For 6 crystals that contain strontium, the transverse speed of sound, longitudinal speed of sound and band gap were calculated with r2SCAN+D3(BJ), using the unnamed code, and are listed below.

<table>
<tr><th>crystal</th><th>structure</th><th>transverse speed of sound (km/s)</th><th>longitudinal speed of sound (km/s)</th><th>band gap (eV)</th></tr>
<tr><td>BaSrHfTiO6</td><td>Pmm2</td><td>3.83</td><td>6.56</td><td>3.01</td></tr>
<tr><td>Sr3LiSbO6</td><td>R-3c</td><td>3.23</td><td>5.76</td><td>4.15</td></tr>
<tr><td>SrCa2F6</td><td>I4/mmm</td><td>3.33</td><td>6.18</td><td>7.77</td></tr>
<tr><td>Sr3LiNbO6</td><td>R-3c</td><td>3.28</td><td>5.94</td><td>3.86</td></tr>
<tr><td>Sr6GaN5</td><td>P6_3/mcm</td><td>2.68</td><td>5.00</td><td>0.50</td></tr>
<tr><td>Sr3LiTaO6</td><td>R-3c</td><td>3.04</td><td>5.48</td><td>4.36</td></tr>
</table>

In the table, the longitudinal speed of sound of BaSrHfTiO6 (6.56 km/s) is the highest, and that of Sr6GaN5 (5.00 km/s) the lowest. Ranking the crystals by longitudinal speed of sound gives the same sequence as ranking them by transverse speed of sound, with no exception.